# Calculated longitudinal speed of sound, transverse speed of sound and elastic constant C13 of crystals that contain indium

This table records the longitudinal speed of sound, transverse speed of sound and elastic constant C13 calculated for 6 crystals that contain indium. The unnamed code was used with PBE throughout.

```
crystal    structure  longitudinal speed of sound (km/s)  transverse speed of sound (km/s)  C13 (GPa)
LiInTeSe        P3m1                                 3.1                               1.5         16
In2Te5          I4/m                                 2.2                               1.4          6
YInO3            R32                                 6.1                               3.1         98
In2SbP          R-3m                                 3.6                               1.8         41
ScInCu2O4      P-3m1                                 5.9                               2.8         95
Al2In3P5         R3m                                 5.5                               3.1         36
```

The longitudinal speed of sound ranged from 2.2 km/s for In2Te5 to 6.1 km/s for YInO3. In most cases, a higher elastic constant C13 went with a higher longitudinal speed of sound. One counterexample was In2SbP, whose elastic constant C13 of 41 GPa was higher than that of Al2In3P5, at 36 GPa. Its longitudinal speed of sound, 3.6 km/s, was nevertheless lower than the 5.5 km/s found for Al2In3P5.